Using GPAW at the PBEsol level, I obtained the mean nearest-neighbour distance and density of states near the Fermi level for 13 crystals that contain strontium, as tabulated below. The mean atomic mass is taken from the formula of each crystal and does not come from the computations.

```
crystal	structure	mean nearest-neighbour distance (Å)	DOS within 0.2 eV of the Fermi level (states/eV per atom)	mean atomic mass (u)
Sr2CuWO6	I4/m	2.061	0.31	51.86
SrNbO3	P4/mbm	2.145	0.25	45.70
Sr2Al5Ga3	P2	2.744	0.24	51.93
Sr2NbAsTe6	P-3m1	2.976	0.46	110.87
Sr2ZrRuO6	I4/m	2.109	0.26	46.35
SrZn2Sb2	P-3m1	2.805	0.04	92.38
Sr5AlAg4	P4/mmm	3.333	0.81	89.66
BaSrCo2O6	P4/mmm	2.074	0.70	43.88
Sr2Cu2SiGe	Pmm2	2.663	0.58	67.17
Sr2RuSnO6	I4/m	2.106	0.50	49.10
SrPBr	I4mm	2.622	0.19	66.17
SrPd2Si2	I4/mmm	2.628	0.56	71.33
BaSrNb2O6	Fm-3m	2.190	0.25	50.68
```

The mean nearest-neighbour distance ranges from 2.061 Å for Sr2CuWO6 to 3.333 Å for Sr5AlAg4. A larger mean nearest-neighbour distance mostly goes along with a higher mean atomic mass in this set. An exception: SrNbO3 has a larger mean nearest-neighbour distance than Sr2CuWO6 (2.145 Å against 2.061 Å), yet its mean atomic mass of 45.70 u is lower than the 51.86 u of Sr2CuWO6. Likewise, the mean nearest-neighbour distance of Sr2Al5Ga3 (2.744 Å) is larger than that of SrPd2Si2 (2.628 Å), while the mean atomic mass of Sr2Al5Ga3 (51.93 u) is lower than that of SrPd2Si2 (71.33 u).